Using VASP with PBEsol, the minimum direct gap, volume per atom and formation energy of 9 crystals that contain gold were calculated, and they are listed in the following table. The mean atomic mass was not calculated with the method above. It follows from the chemical formula.

```
crystal            minimum direct gap (eV)  volume per atom (Å³)  mean atomic mass (u)  formation energy (eV/atom)
CsAuC2N2 (R-3)                       3.406                28.427                 63.65                      -0.041
KAuC2N2 (R-3)                        2.410                21.821                 48.02                      -0.044
Cu7AuO4 (P2/m)                       0.401                13.176                 58.82                      -0.351
AuBiO2 (P3m1)                        0.776                17.321                109.49                      -0.359
AuSbO2 (P3m1)                        1.392                16.267                 87.68                      -0.391
NaAuBr2 (R-3m)                       0.818                24.384                 94.94                      -0.723
GaAu2BiO4 (P-3m1)                    1.000                14.447                 92.08                      -0.836
Ga2CuAuO4 (P-6m2)                    1.378                11.464                 57.99                      -1.328
Nb2AuBiO6 (Pmm2)                     0.811                12.980                 68.78                      -1.928
```

The volume per atom ranges from 11.464 Å³ for Ga2CuAuO4 to 28.427 Å³ for CsAuC2N2. As a tendency, the formation energy increases with the volume per atom, so crystals with a larger volume per atom mostly show a higher formation energy. Compared with Cu7AuO4, NaAuBr2 has a larger volume per atom (24.384 Å³ against 13.176 Å³) but a lower formation energy (-0.723 eV/atom against -0.351 eV/atom), which runs against the trend. A similar volume per atom does not mean a similar formation energy here: Cu7AuO4 and Nb2AuBiO6 have 13.176 Å³ and 12.980 Å³, but -0.351 eV/atom and -1.928 eV/atom.